We calculated the minimum direct gaps of 15 crystals that contain aluminium. The method was HSE06, and the program was VASP. Before these calculations, all structures had been relaxed with LDA. The mean atomic mass is derived from the formula of each crystal. It is not an output of the calculations.

| crystal | mean atomic mass (u) | minimum direct gap (eV) |
|---|---|---|
| AlGaIn4As6 (P3m1) | 83.79 | 0.76 |
| AlTlSe2 (I4/mcm) | 97.33 | 0.81 |
| GaAlSb2 (P3m1) | 85.06 | 0.97 |
| AlSb (wurtzite) | 74.37 | 1.76 |
| Al3InSb4 (P-4m2) | 85.35 | 1.76 |
| AlAgTe2 (I-42d) | 97.51 | 2.11 |
| NbAlPb2O6 (Pmm2) | 63.03 | 2.29 |
| Al2GaInN4 (P3m1) | 36.82 | 2.55 |
| ScAlInN3 (P3m1) | 38.13 | 3.58 |
| InAlN2 (R-3m) | 42.45 | 3.76 |
| AlCuO2 (P6_3/mmc) | 30.63 | 4.01 |
| Al3InN4 (Pm-3m) | 31.47 | 4.75 |
| ScAlGa2O6 (R3) | 30.74 | 5.95 |
| LaYAl2O6 (R32) | 37.78 | 6.32 |
| LaLuAl2O6 (R32) | 46.38 | 6.81 |

- In this table, the mean atomic mass mostly falls as the minimum direct gap rises. A few crystals may depart from this.
- The trend does not hold for AlAgTe2 and AlGaIn4As6. AlAgTe2 has a larger minimum direct gap than AlGaIn4As6 (2.11 eV and 0.76 eV). Its mean atomic mass of 97.51 u is still higher than the 83.79 u of AlGaIn4As6.
- The minimum direct gap of LaLuAl2O6 is the largest in this set, at 6.81 eV. At the other end, AlGaIn4As6 has a minimum direct gap of 0.76 eV.
- Averaged over the 5 crystals that contain oxygen, the minimum direct gap is 5.08 eV. Averaged over the rest, it is 2.28 eV.

These calculations say nothing about whether all the crystals can be made. A few of them exist only on paper.